Band gaps across crystals that contain oxygen

Below are 9 crystals that contain oxygen. The band gaps shown for them are RPBE results from GPAW 26.7.0. One point on the geometry. The structures come from an earlier relaxation with r2SCAN. The mean atomic mass is not a calculated result. It follows directly from the formula.

| crystal | mean atomic mass (u) | band gap (eV) |
|---|---|---|
| CuBiTeO (P4/nmm) | 104 | 0.00 |
| Hf2WSiO8 (I-4m2) | 58 | 0.00 |
| KNbCdWO6 (F-43m) | 52 | 0.00 |
| KCaNbWO6 (F-43m) | 45 | 0.00 |
| AlAgO2 (Pna2_1) | 42 | 0.92 |
| TaNbAl2O8 (Cmmm) | 38 | 1.67 |
| Si2GeSnO8 (C2) | 31 | 3.65 |
| NbAlO4 (Cmmm) | 31 | 1.50 |
| ScAlO3 (Cm) | 24 | 3.08 |

Put the band gap next to the mean atomic mass. Where the band gap is larger, the mean atomic mass is mostly lower. Compare TaNbAl2O8 with NbAlO4. The band gap is 1.67 eV for TaNbAl2O8 and 1.50 eV for NbAlO4. The mean atomic mass is 38 u for TaNbAl2O8 and 31 u for NbAlO4. So here the trend breaks, since the mean atomic mass of TaNbAl2O8 is higher. Take the 3 crystals that contain tungsten as one group. Their band gap averages 0.00 eV. Everything else averages 1.80 eV.

These numbers do not show which crystals can actually be made. A few of them exist only on paper.